This table contains 15 crystals of space group I4/mmm. Their mean nearest-neighbour distance, elastic constant C11 and formation energy were not taken from experiment but calculated with PET-MAD-S 1.6 in UPET 0.3.1. The mean atomic mass listed in the table follows from the formula of each crystal rather than from the computed results.

```
crystal    mean nearest-neighbour distance (Å)  C11 (GPa)  mean atomic mass (u)  formation energy (eV/atom)
Tl2BC2                                  1.8824     120.20                 88.72                      1.1181
Cu2Sn                                   2.5821      90.02                 81.93                      0.1325
Nb7V                                    2.8304     136.60                 87.66                      0.0164
ZnPb2Te3                                2.8995      54.15                143.76                     −0.3691
Cd2SnTe3                                3.0428      75.53                121.05                     −0.3714
LaYSi                                   3.0804     103.87                 85.30                     −0.6358
Sc3In2N5                                2.2482     387.05                 43.45                     −1.2861
Hf4WN5                                  2.2142     370.79                 96.78                     −1.4826
Ti2NbCN2                                2.1363     462.19                 38.11                     −1.5116
Y2Sc2InN5                               2.2532     340.74                 45.26                     −1.6267
HfTi2CN2                                2.1280     452.08                 52.37                     −1.6609
YSc2AlN4                                2.1410     338.70                 32.73                     −1.8052
Na4LiBr5                                2.8714      40.00                 49.84                     −1.8807
Hf4TiN5                                 2.2058     402.58                 83.19                     −1.9165
Zr2HfN3                                 2.2604     381.02                 67.16                     −1.9618
```

A tendency is seen for the elastic constant C11 to be lower where the mean nearest-neighbour distance is larger. Against this tendency, the elastic constant C11 of Sc3In2N5 (387.05 GPa) is higher than that of Tl2BC2 (120.20 GPa), even though the mean nearest-neighbour distance of Sc3In2N5 (2.2482 Å) is larger than that of Tl2BC2 (1.8824 Å). An additional exception is observed when LaYSi is compared with Na4LiBr5. The mean nearest-neighbour distance of LaYSi is larger (3.0804 Å against 2.8714 Å), whereas its elastic constant C11 (103.87 GPa) is higher than that of Na4LiBr5 (40.00 GPa). The 8 crystals that contain nitrogen have a mean elastic constant C11 of 391.89 GPa, the remaining ones a mean of 88.62 GPa.